## Minimum direct gaps of crystals that contain niobium

For this exercise I calculated the minimum direct gaps of 8 crystals that contain niobium with r2SCAN+rVV10, running VASP, and collected the results in the table below. The crystal structures come from an earlier relaxation with LDA. The formula alone fixes the mean atomic mass, so this column does not depend on the calculations.

```json
[
  {"crystal": "NbInPb2O6 (P4/mmm)", "mean atomic mass (u)": 71.81, "minimum direct gap (eV)": 2.00},
  {"crystal": "LuNbO4 (P-4m2)", "mean atomic mass (u)": 55.31, "minimum direct gap (eV)": 2.61},
  {"crystal": "K2TaNbO6 (P4/mmm)", "mean atomic mass (u)": 44.80, "minimum direct gap (eV)": 2.44},
  {"crystal": "YNbO4 (P-4m2)", "mean atomic mass (u)": 40.97, "minimum direct gap (eV)": 2.59},
  {"crystal": "Li2TaNbO6 (R-3)", "mean atomic mass (u)": 38.37, "minimum direct gap (eV)": 3.45},
  {"crystal": "Li2TaNbO6 (C2/m)", "mean atomic mass (u)": 38.37, "minimum direct gap (eV)": 4.16},
  {"crystal": "ScNbO4 (P-4m2)", "mean atomic mass (u)": 33.64, "minimum direct gap (eV)": 2.67},
  {"crystal": "NbAlO4 (P-4m2)", "mean atomic mass (u)": 30.65, "minimum direct gap (eV)": 2.70}
]
```

Of all entries, Li2TaNbO6 (C2/m) has the largest minimum direct gap, at 4.16 eV, and NbInPb2O6 the smallest, at 2.00 eV. A larger minimum direct gap tends to come with a lower mean atomic mass here, although the pattern is not strict. Not every pair fits. The mean atomic mass of Li2TaNbO6 (C2/m) is higher than that of NbAlO4 (38.37 u against 30.65 u), although the minimum direct gap of Li2TaNbO6 (C2/m) is larger (4.16 eV against 2.70 eV). Among the 3 crystals that contain tantalum, the minimum direct gap averages 3.35 eV. The remaining crystals average 2.51 eV.